The table lists the formation energy, refractive index, band gap and mean nearest-neighbour distance of 10 crystals of space group Fm-3m that contain chlorine, calculated with PBE in Quantum ESPRESSO 7.5.

| crystal | formation energy (eV/atom) | long-wavelength refractive index | band gap (eV) | mean nearest-neighbour distance (Å) |
|---|---|---|---|---|
| Cs2AgAsCl6 | -1.2499 | 2.17 | 1.28 | 2.80 |
| Cs2PtCl6 | -1.3295 | 1.71 | 2.00 | 2.66 |
| Cs2ScAgCl6 | -1.8394 | 1.83 | 3.30 | 2.79 |
| Rb2HfCl6 | -2.0495 | 1.64 | 4.23 | 2.74 |
| Cs2AgBiCl6 | -1.3910 | 2.00 | 1.84 | 2.96 |
| Cs2AgSbCl6 | -1.3367 | 2.08 | 1.39 | 2.92 |
| K2HfCl6 | -2.0137 | 1.66 | 4.15 | 2.72 |
| Na2TiCl6 | -1.6579 | 1.86 | 2.03 | 2.59 |
| Rb2TiCl6 | -1.8792 | 1.75 | 2.20 | 2.65 |
| Rb2SnCl6 | -1.5314 | 1.65 | 2.48 | 2.75 |

In this set, the refractive index is highest for Cs2AgAsCl6 (2.17) and lowest for Rb2HfCl6 (1.64). As the refractive index rises, the band gap mostly drops, though not in every case. Despite a refractive index of 1.83, higher than the 1.71 of Cs2PtCl6, Cs2ScAgCl6 has a band gap of 3.30 eV, which is larger than the 2.00 eV of Cs2PtCl6. Averaged over the 4 entries that contain silver, the refractive index is 2.02. For the rest it is 1.71.